The effective hole mass and minimum direct gap given below for 7 crystals that contain strontium come from calculations with PBEsol in FLEUR MaX-R8.1. We took structures that had already been relaxed with r2SCAN. The mean atomic mass needs no calculation, as it follows from the formula alone.

| crystal | structure | mean atomic mass (u) | hole mass (mₑ) | minimum direct gap (eV) |
|---|---|---|---|---|
| SrTiAl2O6 | R32 | 28.54 | 1.28 | 1.96 |
| SrMgO2 | P4/mmm | 35.98 | 1.10 | 1.89 |
| SrMgS2 | P4/mmm | 44.01 | 0.43 | 1.52 |
| SrMgTe2 | R-3m | 91.78 | 0.29 | 1.90 |
| SrMgSe2 | P4/mmm | 67.47 | 0.28 | 0.84 |
| Sr4Sb2O | I4/mmm | 87.14 | 0.26 | 1.06 |
| SrAlSnH | P3m1 | 58.58 | 0.20 | 1.22 |

SrTiAl2O6 stands out with the largest minimum direct gap, 1.96 eV, whereas the smallest value, 0.84 eV, is found for SrMgSe2. The minimum direct gap tends to follow the effective hole mass, being larger for most crystals whose effective hole mass is larger.

SrMgSe2 and SrAlSnH run against this tendency. Although the effective hole mass of SrMgSe2 is larger, 0.28 mₑ as against 0.20 mₑ, its minimum direct gap (0.84 eV) is smaller than that of SrAlSnH (1.22 eV). Along SrMgO2 1.89 eV, SrMgS2 1.52 eV, SrMgSe2 0.84 eV, with only one element changing down its group, the minimum direct gap goes down each time.